Young's modulus, mean nearest-neighbour distance and formation energy in crystals that contain selenium

This entry lists 8 crystals that contain selenium together with their Young's modulus, mean nearest-neighbour distance and formation energy, which I obtained from r2SCAN+rVV10 calculations in the unnamed code. I did not calculate the mean atomic mass. It comes from the chemical formula alone.

| crystal | structure | mean atomic mass (u) | Young's modulus (GPa) | mean nearest-neighbour distance (Å) | formation energy (eV/atom) |
|---|---|---|---|---|---|
| GeSn2Se2S | P3m1 | 83.34 | 56 | 2.748 | −0.3613 |
| Ge2SeS | R-3m | 64.07 | 124 | 2.723 | −0.1947 |
| GaIn3Se3S | P3m1 | 85.39 | 42 | 2.570 | −0.6663 |
| GeSe | Pnma | 75.80 | 48 | 2.556 | −0.2133 |
| GaInSe2 | P6_3mc | 85.62 | 43 | 2.555 | −0.6371 |
| Mo2TeSeS2 | R3m | 77.10 | 85 | 2.485 | −0.7570 |
| MoSeS | R3m | 68.99 | 89 | 2.448 | −0.9056 |
| MoSe3 | Cmcm | 83.22 | 63 | 2.387 | −0.0844 |

- In this set the Young's modulus is lowest for GaIn3Se3S (42 GPa) and highest for Ge2SeS (124 GPa).
- On the whole, the Young's modulus is lower where the mean atomic mass is higher.
- Compare MoSe3 with GeSe: the first has the higher mean atomic mass (83.22 u against 75.80 u) and still the higher Young's modulus (63 GPa against 48 GPa).
- For the 5 entries that contain sulfur, the mean Young's modulus comes to 79 GPa, compared with 51 GPa for all others.